The table lists effective hole mass, band gap and effective electron mass for 6 crystals that contain tellurium, calculated with PBE+D4 in CP2K. Structures: relaxed with r2SCAN+D3(BJ) prior to the calculations reported here. Mean atomic mass: obtained from the formula, not computed.

```
crystal         structure  hole mass (mₑ)  mean atomic mass (u)  band gap (eV)  electron mass (mₑ)
Al2Ga6Te3Se3S2         Pm           0.331                    72          0.877                0.16
Al8Te3Se3S2            Pm           0.326                    56          0.973                0.56
Al7GaTe3Se3S2          Pm           0.331                    59          1.057                0.57
Hg2TeO3              Pma2           0.764                    96          1.933                0.69
Ag2TeO3              Pma2           1.566                    65          1.427                0.73
Li2TeO3              Cmm2           1.263                    32          2.561                0.86
```

A larger effective electron mass mostly goes with a larger band gap in this set. Against the trend, Ag2TeO3, although its effective electron mass (0.73 mₑ) is larger than that of Hg2TeO3 (0.69 mₑ), has a band gap of 1.427 eV, which is smaller than the 1.933 eV of Hg2TeO3. Of all entries, Li2TeO3 has the largest band gap, 2.561 eV, and Al2Ga6Te3Se3S2 the smallest band gap, 0.877 eV. Mean band gap: 0.969 eV for the 3 crystals that contain sulfur, 1.974 eV for the rest. The band gaps given here, calculated with PBE+D4, are expected to be smaller than measured band gaps in most cases. Whether each of these crystals can be synthesized is not established by these calculations, and some are known only as hypothetical structures.